Listed below are 19 films that contain nickel, each with its surface energy and mean nearest-neighbour distance as calculated with PET-OMat-S in UPET.

```
crystal         crystal structure    film  surface energy (J/m²)  mean nearest-neighbour distance (Å)
CdNiSe2(11-20)                R3m   6.1 Å                  0.288                                 2.39
NiCuAgSn(110)               F-43m   8.9 Å                  0.776                                 2.63
LiInCdNi(110)               F-43m   9.0 Å                  0.853                                 2.70
NiSi(001)                   P2_13   4.5 Å                  0.931                                 2.29
YNi(001)                     Pnma   5.5 Å                  1.096                                 2.53
CoNiSi2(001)                 P2_1  13.3 Å                  1.142                                 2.31
LaNiSi(100)                I4_1md   6.3 Å                  1.179                                 2.54
NiPdSi2(100)               Pmn2_1   8.5 Å                  1.361                                 2.31
NiRuSiGe(100)                P2_1   4.7 Å                  1.442                                 2.41
ZrNiP2(100)                P4/nmm   7.2 Å                  1.512                                 2.40
NiPtSiGe(010)              Pmc2_1   5.9 Å                  1.514                                 2.35
NiPtSi(110)          half-Heusler   3.9 Å                  1.538                                 2.36
HfNi4As2(001)            P4_2/mnm   5.6 Å                  1.556                                 2.38
CeNi2B2C(100)              I4/mmm   5.4 Å                  1.901                                 1.84
NiPt(11-20)                  R-3m   5.3 Å                  2.236                                 2.57
FeNiB2(010)                Pmc2_1   7.9 Å                  2.320                                 1.92
FeNi(100)                    Pmmn   6.3 Å                  2.382                                 2.41
FeNi3(100)                 I4/mmm   7.1 Å                  2.470                                 2.45
NiRu5(100)                 Pmn2_1   6.8 Å                  2.952                                 2.54
```

Between CeNi2B2C(100) and LiInCdNi(110) lies the full spread in mean nearest-neighbour distance, from 1.84 Å to 2.70 Å. Judging from this table, the mean nearest-neighbour distance says little about the surface energy. Despite almost equal mean nearest-neighbour distances, 2.39 Å for CdNiSe2(11-20) and 2.40 Å for ZrNiP2(100), the two differ clearly in surface energy: 0.288 J/m² against 1.512 J/m².